Calculated band gaps for crystals that contain lanthanum

This table gives calculated band gaps of 16 crystals that contain lanthanum. The calculations were done with HSE06@PBE in GPAW 26.7.0. All structures were taken from an earlier relaxation with PBEsol. Mean atomic masses are taken from the formulas, not from the calculations.

```
crystal       structure  mean atomic mass (u)  band gap (eV)
KLaZnH6            P3m1                    28          2.861
KLaMg2O4         P4/mmm                    36          2.599
LaYAl2O6          I-42m                    38          5.461
LiLaMo2O8           I-4                    39          5.294
LiLaTe2O8           I-4                    44          3.932
LaLuAl2O6          Imm2                    46          6.397
LaSb5O12           R-3m                    52          4.560
BaLaAlO4           I4mm                    52          4.567
LaY5Ta2O14         C2/m                    53          5.410
Sr2LaTaO6          Pmm2                    59          3.913
LaAlPbO4           I4mm                    62          3.350
KLaHf2O6         P4/mmm                    63          5.247
NaLaZn2Cd2P4         Pm                    64          1.327
Ba2LaTaO6           R-3                    69          5.433
La4Se3SO4            Cm                    74          1.406
LaTaPb2O6          C2/m                    83          2.889
```

No consistent trend connects the mean atomic masses to the band gaps in this set. LaLuAl2O6 and NaLaZn2Cd2P4 mark the two ends of the range in band gap, with 6.397 eV and 1.327 eV.